# Crystals that contain sulfur compared by density, band gap and mean nearest-neighbour distance

For a first look at crystals that contain sulfur, the table shows the density, band gap and mean nearest-neighbour distance of 8 of them, as calculated with r2SCAN in VASP 6.6.1.

```
crystal        structure  density (g/cm³)  band gap (eV)  mean nearest-neighbour distance (Å)
Zn3CdSeS3           Amm2             4.62            1.6                                2.389
ZnCS3               R-3c             3.34            0.8                                1.868
CdHgS2            Pmc2_1             6.06            0.7                                2.552
GaCuHg2S4            I-4             6.25            0.2                                2.363
Ba3HfSn2S9          Cmmm             4.89            0.0                                2.689
ScRhS       half-Heusler             5.81            0.0                                2.557
GeS            rock salt             4.43            0.0                                2.696
In3Te2S            P-3m1             6.33            0.0                                2.966
```

As a general tendency, the mean nearest-neighbour distance is smaller where the band gap is larger. Zn3CdSeS3 and ZnCS3 go against this. With 1.6 eV, Zn3CdSeS3 has the larger band gap (for ZnCS3 it is 0.8 eV), but the mean nearest-neighbour distance of Zn3CdSeS3, 2.389 Å, is larger than that of ZnCS3, 1.868 Å.